Films with (010) faces that contain tin: calculated minimum direct gap and ionisation energy

Here I report calculated minimum direct gap and ionisation energy for 8 films with (010) faces that contain tin. All values come from r2SCAN calculations carried out in VASP 6.6.1. The geometries come from an earlier relaxation with PBEsol, not from the method used for the properties.

| crystal | crystal structure | film | minimum direct gap (eV) | ionisation energy (eV) |
|---|---|---|---|---|
| SnSiO4(010) | Pc | 5.3 Å | 3.4 | 8.678 |
| TiSnO4(010) | Cmmm | 13.3 Å | 2.3 | 7.677 |
| Si2Sn(010) | Imm2 | 6.1 Å, H-capped | 1.3 | 4.960 |
| GeSnTeSe(010) | R3m | 8.4 Å | 0.9 | 4.758 |
| Ge2SnTe2Se(010) | Cm | 6.3 Å | 0.7 | 4.736 |
| Sn2TeS(010) | Cm | 8.5 Å | 0.9 | 4.638 |
| SnPb2S3(010) | Immm | 8.8 Å | 0.8 | 4.180 |
| Ba2Sn(010) | Pnma | 11.1 Å | 0.4 | 2.446 |

In general, the ionisation energy is higher where the minimum direct gap is larger, although the trend is not strict. An exception: Sn2TeS(010) has a larger minimum direct gap than Ge2SnTe2Se(010) (0.9 eV against 0.7 eV), yet its ionisation energy of 4.638 eV is lower than the 4.736 eV of Ge2SnTe2Se(010). I find the largest minimum direct gap for SnSiO4(010) and the smallest for Ba2Sn(010), at 3.4 eV and 0.4 eV respectively.